**Calculated density and volume per atom for a set of crystals that contain germanium**

The following table presents the density and volume per atom of 7 crystals that contain germanium, as calculated with PBE using VASP. The mean atomic mass given in the table is not a result of the calculations. It follows directly from the chemical formula.

| crystal | structure | density (g/cm³) | volume per atom (Å³) | mean atomic mass (u) |
|---|---|---|---|---|
| In2Ge2O3 | Immm | 4.99 | 20.12 | 60 |
| LiGe4N3 | P-43m | 5.59 | 12.60 | 42 |
| Ca2Ge3N | P4/mmm | 3.44 | 25.14 | 52 |
| Ge3Sn4 | P6/mmm | 6.67 | 24.65 | 99 |
| Zn3GeN | P4mm | 5.93 | 15.83 | 57 |
| CoGeF4 | F-43m | 5.00 | 11.48 | 35 |
| Be5GeN2 | P3m1 | 3.24 | 9.34 | 18 |

- Of all the entries, Ca2Ge3N shows the largest volume per atom (25.14 Å³), while Be5GeN2 shows the smallest volume per atom (9.34 Å³).
- As a rule, though with some deviations, the crystals whose mean atomic mass is higher are also those whose volume per atom is larger.
- One deviation concerns In2Ge2O3 and Ca2Ge3N. The mean atomic mass is higher for In2Ge2O3, at 60 u against 52 u, but the volume per atom of In2Ge2O3, 20.12 Å³, is smaller than that of Ca2Ge3N, 25.14 Å³.

It is known that PBE commonly overestimates volumes by a small margin and correspondingly underestimates densities.